Table of densities for crystals of space group R-3m

Below are calculated densities for 16 crystals of space group R-3m. Method: PBEsol, program: the unnamed code. No calculation is behind the mean atomic mass. It is read off the formula.

```
crystal  mean atomic mass (u)  density (g/cm³)
NaVSe2                   58.0             4.75
CoPd                     82.7            10.75
Au                      197.0            19.21
Y                        88.9             4.75
Hg                      200.6            13.94
Hf                      178.5            13.87
FeAgSe2                  80.4             7.71
Hf2C                    123.0            12.82
ScTlO2                   70.3             8.18
TlBiSe2                 142.8             8.25
YAl3                     42.5             3.71
BaNiF6                   38.8             4.82
Bi4Se3                  153.3             8.59
AgAu                    152.4            15.06
NaHF2                    15.5             2.15
Ba                      137.3             3.98
```

Au has the highest density in the table at 19.21 g/cm³, and NaHF2 the lowest at 2.15 g/cm³. On the whole, density goes up with mean atomic mass: where the mean atomic mass is higher, the density tends to be higher too. Ba and ScTlO2 go against this. Ba has the higher mean atomic mass of the two (137.3 u against 70.3 u), yet its density is lower: 3.98 g/cm³ against 8.18 g/cm³. Why is Ba less dense than ScTlO2 when its atoms are heavier? They take up more room, 57.4 Å³ per atom compared with 14.3 Å³. Since density is the mean atomic mass divided by the volume per atom, that is enough to explain it.